**Calculated maximum shift of a host atom, defect formation energy and outward shift of the neighbours of point defects in crystals that contain oxygen**

Here we list 9 point defects in crystals that contain oxygen together with their maximum shift of a host atom, defect formation energy and outward shift of the neighbours. The values are results of MACE-MPA-0+D3(BJ) calculations that we run in MACE 0.3.16.

| crystal | crystal structure | defect | max. shift of a host atom (Å) | defect formation energy (eV) | mean outward shift of neighbours (Å) |
|---|---|---|---|---|---|
| ZrHf3O8 | I-42m | Zr-on-Hf antisite (site 2 of 2), cell of 48 atoms | 0.0 | 0.63 | 0.029 |
| Li4Cd2SiGeO8 | Pm | Li vacancy (site 1 of 2), cell of 31 atoms | 0.2 | 4.69 | 0.149 |
| ZrHfTi2O8 | P2 | Zr-on-Ti antisite (site 2 of 2), cell of 24 atoms | 0.2 | −1.07 | 0.101 |
| MgZn4O5 | R3m | Zn vacancy (site 4 of 4), cell of 29 atoms | 0.2 | 5.12 | 0.149 |
| BaSr2Ti3O9 | P-3m1 | Ti vacancy (site 1 of 2), cell of 29 atoms | 0.1 | 13.97 | 0.099 |
| Li2CuO2 | Immm | Li-on-Cu antisite, cell of 25 atoms | 0.1 | −2.17 | 0.037 |
| BaSrTi2O6 | Pmm2 | Sr-on-Ti antisite, cell of 30 atoms | 0.8 | 7.50 | 0.245 |
| Hf3TiO8 | I-42m | Hf vacancy (4-fold site), cell of 23 atoms | 0.3 | 16.60 | 0.205 |
| ZrTi2Pb3O9 | P4mm | Pb vacancy (site 3 of 3), cell of 29 atoms | 0.1 | 4.29 | 0.046 |

Crystals with a larger outward shift of the neighbours mostly have a higher defect formation energy as well. Compare the Li vacancy in Li4Cd2SiGeO8 with the Ti vacancy in BaSr2Ti3O9: the Li vacancy in Li4Cd2SiGeO8 has the larger outward shift of the neighbours, 0.149 Å against 0.099 Å, while its defect formation energy of 4.69 eV is lower than the 13.97 eV of the Ti vacancy in BaSr2Ti3O9. The defect formation energy ranges from −2.17 eV for the Li-on-Cu antisite in Li2CuO2 to 16.60 eV for the Hf vacancy in Hf3TiO8.

Each defect is neutral, and its energy counts atoms exchanged with the pure elements.